## Maximum atomic spin moment and density of states near the Fermi level across a set of single layers

Below are the maximum atomic spin moment and density of states near the Fermi level of 9 single layers. All values come from calculations with r2SCAN in VASP. The crystal structures had been relaxed with PBE before these calculations.

```
crystal       max. spin moment of an atom (μB)  DOS within 0.2 eV of the Fermi level (states/eV per atom)
V2SnS6                                   1.206                                                      0.581
VSnSe4                                   1.313                                                      0.363
Ti2ReSn2Se10                             1.001                                                      0.350
ZrTiVS6                                  1.167                                                      0.342
VPt2Te6                                  1.873                                                      0.333
VPt2Se6                                  1.367                                                      0.325
ZrTiMoS6                                 1.561                                                      0.307
ZrVSe4                                   1.444                                                      0.301
HfVSe3S                                  1.448                                                      0.258
```

At 1.873 μB, the maximum atomic spin moment of VPt2Te6 is the largest in the set. That of Ti2ReSn2Se10, 1.001 μB, is the smallest. Where the density of states near the Fermi level is higher, the maximum atomic spin moment is usually smaller. With a density of states near the Fermi level of 0.333 states/eV per atom, VPt2Te6 exceeds ZrVSe4 (0.301 states/eV per atom) in this respect, yet the maximum atomic spin moment of VPt2Te6, 1.873 μB, is larger than that of ZrVSe4, 1.444 μB. The 3 crystals that contain tin have a mean maximum atomic spin moment of 1.173 μB, the others one of 1.477 μB.